# Work function and mean nearest-neighbour distance for films with (001) faces: calculated values

The table below lists work function and mean nearest-neighbour distance for 11 films with (001) faces, all calculated with PBE in Quantum ESPRESSO.

```json
[
  {"crystal": "Ti2C(001)", "crystal structure": "Fd-3m", "film": "6.5 Å", "work function (eV)": 3.80, "mean nearest-neighbour distance (Å)": 2.0795},
  {"crystal": "IrO2(001)", "crystal structure": "rutile", "film": "8.0 Å", "work function (eV)": 5.04, "mean nearest-neighbour distance (Å)": 1.9382},
  {"crystal": "HfSi(001)", "crystal structure": "–", "film": "8 Å, Hf at the surface", "work function (eV)": 4.02, "mean nearest-neighbour distance (Å)": 2.5564},
  {"crystal": "Cu2Pd(001)", "crystal structure": "–", "film": "11 Å, Pd at the surface", "work function (eV)": 5.12, "mean nearest-neighbour distance (Å)": 2.5684},
  {"crystal": "PdBi2(001)", "crystal structure": "C2/m", "film": "5.6 Å", "work function (eV)": 4.14, "mean nearest-neighbour distance (Å)": 2.8104},
  {"crystal": "Zr3Nb2C5(001)", "crystal structure": "–", "film": "12 Å, Nb at the surface", "work function (eV)": 3.82, "mean nearest-neighbour distance (Å)": 2.1984},
  {"crystal": "LuBi(001)", "crystal structure": "rock salt", "film": "12.4 Å", "work function (eV)": 4.04, "mean nearest-neighbour distance (Å)": 3.0714},
  {"crystal": "Zr3VO8(001)", "crystal structure": "Immm", "film": "3.4 Å", "work function (eV)": 5.32, "mean nearest-neighbour distance (Å)": 1.9726},
  {"crystal": "CoNiCu3(001)", "crystal structure": "–", "film": "13 Å, Co at the surface", "work function (eV)": 4.37, "mean nearest-neighbour distance (Å)": 2.4748},
  {"crystal": "NiB(001)", "crystal structure": "Cmcm", "film": "10.4 Å", "work function (eV)": 5.18, "mean nearest-neighbour distance (Å)": 1.9388},
  {"crystal": "PtRh2(001)", "crystal structure": "–", "film": "12 Å, Pt at the surface", "work function (eV)": 5.55, "mean nearest-neighbour distance (Å)": 2.6947}
]
```

There is no obvious pattern linking the mean nearest-neighbour distance to the work function in these results. The work function runs from 3.80 eV for Ti2C(001) up to 5.55 eV for PtRh2(001). HfSi(001) and Cu2Pd(001) have nearly the same mean nearest-neighbour distance (2.5564 Å and 2.5684 Å), but clearly different work functions: 4.02 eV against 5.12 eV.